## A table of crystals that contain selenium with volume per atom, density and minimum direct gap

The volume per atom, density and minimum direct gap below are computed values. We got them with PBE in GPAW 26.7.0, for 7 crystals that contain selenium.

| crystal | volume per atom (Å³) | density (g/cm³) | minimum direct gap (eV) |
|---|---|---|---|
| Mg4Te3Se (P-43m) | 32.35 | 3.59 | 2.108 |
| Pb3TeSe2 (I4/mmm) | 31.76 | 7.90 | 0.366 |
| TeSe (C2) | 31.36 | 5.47 | 0.523 |
| Mg2Cd2Te2SeS (Pmm2) | 30.40 | 4.37 | 1.127 |
| MgGaSe2I (P2/m) | 28.92 | 4.35 | 0.598 |
| HfTiSe4 (Pc) | 21.95 | 6.84 | 0.384 |
| NaCuH2Se2 (Pccm) | 20.42 | 3.34 | 1.133 |

Now compare the density with the minimum direct gap. A higher density mostly comes with a smaller minimum direct gap. But look at Mg4Te3Se and NaCuH2Se2. Mg4Te3Se has the higher density, 3.59 g/cm³ against 3.34 g/cm³. Yet its minimum direct gap is larger: 2.108 eV against 1.133 eV. The density runs from 3.34 g/cm³ for NaCuH2Se2 up to 7.90 g/cm³ for Pb3TeSe2.